The table below lists the gap between filled and empty levels and maximum shift of a host atom of 7 point defects in crystals that contain mercury, calculated with PBEsol in the unnamed code.

\begin{tabular}{lrrrr}
\hline
crystal & crystal structure & defect & gap between filled and empty levels (eV) & max. shift of a host atom (Å) \\
\hline
Zn3Hg2S5 & R3m & S vacancy (site 2 of 5), cell of 29 atoms & 0.6 & 0.589 \\
Zn2HgTe2Se & Cm & Te vacancy (next to 1 Hg and 3 Zn), +4.5\% biaxial strain in the (10-10) plane, cell of 23 atoms & 0.5 & 3.628 \\
ZnCdHgTe3 & P3m1 & Hg-on-Te antisite (next to 3 Hg and 1 Zn), −2.4\% biaxial strain in the (0001) plane, cell of 24 atoms & 0.4 & 1.502 \\
MgCd2Hg3S6 & Cm & O interstitial, cell of 37 atoms & 0.2 & 0.513 \\
Zn2Hg3Te4Se & R3m & Se-on-Hg antisite (site 2 of 3), cell of 30 atoms & 0.2 & 0.624 \\
GaCuHg2Se4 & I-42m & Cu vacancy, cell of 31 atoms & 0.0 & 0.122 \\
Mg4Hg2Te3Se3 & P3m1 & Mg-on-Hg antisite (next to 4 Te), cell of 48 atoms & 0.0 & 0.041 \\
\hline
\end{tabular}

- Taken as a group, the 4 crystals that contain zinc have a mean gap between filled and empty levels of 0.4 eV, against 0.1 eV for the rest of the table.
- Crystals with a larger gap between filled and empty levels tend to have a larger maximum shift of a host atom as well, although the relation is not strict.
- The trend does not hold for all pairs. The gap between filled and empty levels of the S vacancy in Zn3Hg2S5 is larger than that of the Hg-on-Te antisite in ZnCdHgTe3 (0.6 eV against 0.4 eV), but its maximum shift of a host atom is smaller (0.589 Å against 1.502 Å).